### Outward shift of the neighbours, maximum shift of a host atom and gap between filled and empty levels across point defects in crystals that contain oxygen

We now look at 10 point defects in crystals that contain oxygen. Their outward shift of the neighbours, maximum shift of a host atom and gap between filled and empty levels, as given below, come from PBEsol calculations carried out in VASP.

```json
[
  {"crystal": "Li2SiO3", "crystal structure": "Cmc2_1", "defect": "O vacancy (2-fold site), cell of 35 atoms", "mean outward shift of neighbours (Å)": -0.20, "max. shift of a host atom (Å)": 0.3, "gap between filled and empty levels (eV)": 4.64},
  {"crystal": "SiO2", "crystal structure": "I4_1/amd", "defect": "O vacancy, cell of 29 atoms", "mean outward shift of neighbours (Å)": -0.06, "max. shift of a host atom (Å)": 0.1, "gap between filled and empty levels (eV)": 3.44},
  {"crystal": "Hf2SiGeO8", "crystal structure": "I-4", "defect": "Ge-on-Hf antisite (site 1 of 2), cell of 24 atoms", "mean outward shift of neighbours (Å)": -0.03, "max. shift of a host atom (Å)": 0.2, "gap between filled and empty levels (eV)": 2.20},
  {"crystal": "Al2GaInO6", "crystal structure": "R3", "defect": "O vacancy (site 2 of 2), cell of 39 atoms", "mean outward shift of neighbours (Å)": 0.00, "max. shift of a host atom (Å)": 0.3, "gap between filled and empty levels (eV)": 1.83},
  {"crystal": "BaSrO2", "crystal structure": "C2/m", "defect": "Ba-on-Sr antisite, −3.6% biaxial strain in the (11-20) plane, cell of 36 atoms", "mean outward shift of neighbours (Å)": 0.09, "max. shift of a host atom (Å)": 0.1, "gap between filled and empty levels (eV)": 1.80},
  {"crystal": "Mg4HfTiO8", "crystal structure": "P222_1", "defect": "O vacancy (site 2 of 4), cell of 27 atoms", "mean outward shift of neighbours (Å)": 0.01, "max. shift of a host atom (Å)": 0.1, "gap between filled and empty levels (eV)": 0.72},
  {"crystal": "MgAlInO4", "crystal structure": "R3m", "defect": "Al vacancy, cell of 27 atoms", "mean outward shift of neighbours (Å)": 0.19, "max. shift of a host atom (Å)": 0.4, "gap between filled and empty levels (eV)": 0.00},
  {"crystal": "Zn2AlGa3O8", "crystal structure": "R-3m", "defect": "Zn-on-Ga antisite, cell of 28 atoms", "mean outward shift of neighbours (Å)": 0.05, "max. shift of a host atom (Å)": 0.1, "gap between filled and empty levels (eV)": 0.00},
  {"crystal": "Mg2ZnO3", "crystal structure": "Immm", "defect": "Zn vacancy, +1.5% biaxial strain in the (001) plane, cell of 29 atoms", "mean outward shift of neighbours (Å)": 0.13, "max. shift of a host atom (Å)": 0.2, "gap between filled and empty levels (eV)": 0.00},
  {"crystal": "AlGaCu2O4", "crystal structure": "P-3m1", "defect": "Cu vacancy, cell of 31 atoms", "mean outward shift of neighbours (Å)": 0.04, "max. shift of a host atom (Å)": 0.0, "gap between filled and empty levels (eV)": 0.00}
]
```

Crystals with a larger gap between filled and empty levels mostly have a smaller outward shift of the neighbours, although this is a tendency rather than a strict rule. Compare the Ba-on-Sr antisite in BaSrO2 with the Cu vacancy in AlGaCu2O4. Although the gap between filled and empty levels of the Ba-on-Sr antisite in BaSrO2 (1.80 eV) is larger than that of the Cu vacancy in AlGaCu2O4 (0.00 eV), the outward shift of the neighbours of the Ba-on-Sr antisite in BaSrO2 (0.09 Å) is larger than that of the Cu vacancy in AlGaCu2O4 (0.04 Å). The mean outward shift of the neighbours is -0.10 Å among the 3 crystals that contain silicon and 0.07 Å among the rest. The outward shift of the neighbours ranges from -0.20 Å for the O vacancy in Li2SiO3 up to 0.19 Å for the Al vacancy in MgAlInO4.